This table holds outward shift of the neighbours and maximum gap near the Fermi level of 6 point defects in crystals that contain germanium, each computed with r2SCAN using GPAW.

```
crystal   crystal structure                                             defect  mean outward shift of neighbours (Å)  max. gap near the Fermi level (eV)
Mg2Ge          antifluorite                       Mg vacancy, cell of 23 atoms                                 0.043                                 0.5
Si3Ge4Sn              P-43m                Sn-on-Si antisite, cell of 32 atoms                                 0.170                                 0.5
Si4Ge3                   Cm  Si-on-Ge antisite (site 1 of 6), cell of 28 atoms                                -0.036                                 0.7
Si3Ge3N8                 C2          N vacancy (site 3 of 4), cell of 27 atoms                                -0.041                                 1.2
Ti3GeO8                  Cm          O vacancy (site 6 of 8), cell of 35 atoms                                 0.216                                 3.3
Si3GeO8                Cmmm  Ge-on-Si antisite (site 2 of 2), cell of 24 atoms                                 0.062                                 4.7
```

Across these entries the maximum gap near the Fermi level and the outward shift of the neighbours vary without a clear pattern between them.